**Crystals that contain zinc: band gaps**

Below are band gaps of 11 crystals that contain zinc. We calculated them with GPAW at the PBE+D3(BJ) level. Before these calculations, all structures had been relaxed with PBEsol. The mean atomic mass is not a calculated result. It follows from the formula.

```
crystal,structure,band gap (eV),mean atomic mass (u)
MgZn3O4,Amm2,1.332,35.56
Zn2CdSnO4,Pm,1.133,53.23
ZnCd7Se8,P3m1,0.651,92.75
Mg2Zn3CdO6,Pmmm,0.921,37.76
ZnHgS2,P4/mmm,0.000,82.52
ZnO,wurtzite,0.791,40.69
LiZnP,half-Heusler,1.323,34.43
Zn2GaCuS4,I-42m,1.351,49.03
MgZnGeSnO6,R3,2.438,37.70
ZnCdTeSe,P3m1,0.000,96.09
Mg3ZnS4,P-6m2,1.754,33.32
```

4 crystals in the table contain magnesium. Their mean band gap is 1.611 eV, compared with 0.750 eV for the remaining ones. A larger band gap mostly goes with a lower mean atomic mass here. An example against the trend: Zn2CdSnO4 has a band gap of 1.133 eV, ZnO one of 0.791 eV. The mean atomic mass of Zn2CdSnO4 is 53.23 u, which is higher than 40.69 u for ZnO. The comparison of Zn2GaCuS4 with Mg2Zn3CdO6 gives one more exception. Here Zn2GaCuS4 has the larger band gap of the two, at 1.351 eV compared with 0.921 eV. But Zn2GaCuS4 has a higher mean atomic mass, at 49.03 u compared with 37.76 u for Mg2Zn3CdO6.